# Computed extinction coefficient at 193 nm, bulk modulus, density and density of states near the Fermi level for crystals of two elements

All values in the table were calculated with r2SCAN in VASP 6.6.1 and give the extinction coefficient at 193 nm, bulk modulus, density and density of states near the Fermi level of 6 crystals of two elements.

```
crystal	structure	extinction coefficient at 193 nm	bulk modulus (GPa)	density (g/cm³)	DOS within 0.2 eV of the Fermi level (states/eV per atom)
AlRu	CsCl type	0.9	224.1	8.0	0.8
InTe	rock salt	1.4	46.4	6.7	0.5
ZrN	rock salt	1.4	264.5	7.2	0.3
AlPt	CsCl type	1.5	206.5	12.8	0.3
Ni3Pt	Cu3Au type	1.7	226.7	12.9	1.2
IrGe	Pnma	2.5	188.3	14.0	0.5
```

As a tendency, a higher density is found together with a higher extinction coefficient at 193 nm. InTe runs against this tendency: its extinction coefficient at 193 nm is higher than that of AlRu (1.4 vs. 0.9), but its density is lower (6.7 g/cm³ vs. 8.0 g/cm³). Among these crystals, IrGe has the highest extinction coefficient at 193 nm, at 2.5, and AlRu the lowest extinction coefficient at 193 nm, at 0.9.